The unnamed code was used to calculate defect formation energy and outward shift of the neighbours at the r2SCAN+D3(BJ) level for 15 point defects in crystals that contain oxygen, and the table reports the values obtained.

\begin{tabular}{lrrrr}
\hline
crystal & crystal structure & defect & defect formation energy (eV) & mean outward shift of neighbours (Å) \\
\hline
Ca2PtO4 & Pbam & O vacancy (next to 4 Ca and 1 Pt), cell of 27 atoms & 3.92 & 0.0 \\
AlIn2Cu3O6 & C2/m & O vacancy (next to 1 Al and 1 Cu), cell of 35 atoms & 4.42 & 0.0 \\
Zn3CdO4 & P3m1 & Cd vacancy (site 2 of 2), cell of 47 atoms & 5.09 & 0.0 \\
CaGa2O4 & spinel & Ca vacancy, cell of 27 atoms & 9.39 & 0.0 \\
Si3SnO8 & Immm & O vacancy (site 2 of 3), cell of 47 atoms & 6.93 & 0.1 \\
La3SO3 & R-3 & S vacancy, cell of 27 atoms & 5.56 & 0.0 \\
CdSn5O6 & Pmm2 & O vacancy (site 4 of 4), cell of 23 atoms & 3.58 & -0.1 \\
LaYO3 & R32 & La-on-Y antisite, cell of 40 atoms & 0.51 & 0.1 \\
La5YO9 & Cm & O vacancy (site 4 of 9), cell of 44 atoms & 6.93 & 0.1 \\
Cu2SO4 & Fddd & S-on-Cu antisite, cell of 28 atoms & 0.93 & 0.2 \\
Bi2SeO5 & Aem2 & O vacancy (site 1 of 6), cell of 31 atoms & 2.60 & -0.3 \\
BaY2O4 & spinel & O vacancy, cell of 27 atoms & 6.77 & 0.1 \\
Y3Sc2Al3O12 & Ia-3d & Y-on-Sc antisite, cell of 80 atoms & 0.67 & 0.1 \\
RbBe2BO3F2 & R32 & Be vacancy, cell of 35 atoms & 10.95 & 0.1 \\
SrSc2O4 & Cmcm & O vacancy (next to 4 Sc), cell of 41 atoms & 7.17 & 0.1 \\
\hline
\end{tabular}

The values of outward shift of the neighbours and defect formation energy in the table are not related in a clear way. Defect formation energy ranges from 0.51 eV for the La-on-Y antisite in LaYO3 to 10.95 eV for the Be vacancy in RbBe2BO3F2.

All defects are treated as neutral, with energies given for exchange of atoms with the pure elements.